**Calculated surface energy and mean nearest-neighbour distance of films with (001) faces**

Listed: 10 films with (001) faces, with their surface energy and mean nearest-neighbour distance from PBE calculations in Quantum ESPRESSO.

| crystal | crystal structure | film | surface energy (J/m²) | mean nearest-neighbour distance (Å) |
|---|---|---|---|---|
| WMo2(001) | Fmmm | 6.7 Å | 2.937 | 2.680 |
| Ru2SiGe(001) | P2_1 | 14.5 Å | 2.109 | 2.415 |
| Ti2N(001) | I4_1/amd | 4.4 Å | 1.723 | 2.097 |
| TiO2(001) | rutile | 7.4 Å | 1.567 | 1.879 |
| AlCu3(001) | Pmmn | 9.0 Å | 1.288 | 2.556 |
| LuN(001) | rock salt | 7.1 Å | 1.193 | 2.295 |
| Nb5CN4(001) | I4/m | 8.8 Å | 1.177 | 2.160 |
| CaSi(001) | Cmcm | 3.9 Å | 0.849 | 2.675 |
| TiWO4(001) | P2_1/c | 9.9 Å | 0.732 | 1.890 |
| PdBi2(001) | C2/m | 11.2 Å | 0.389 | 2.839 |

- Mean nearest-neighbour distance and surface energy appear unrelated in these data.
- Similar mean nearest-neighbour distance, different surface energy: WMo2(001) has 2.680 Å and 2.937 J/m², CaSi(001) has 2.675 Å and 0.849 J/m².
- The highest surface energy belongs to WMo2(001), at 2.937 J/m². The lowest belongs to PdBi2(001), at 0.389 J/m².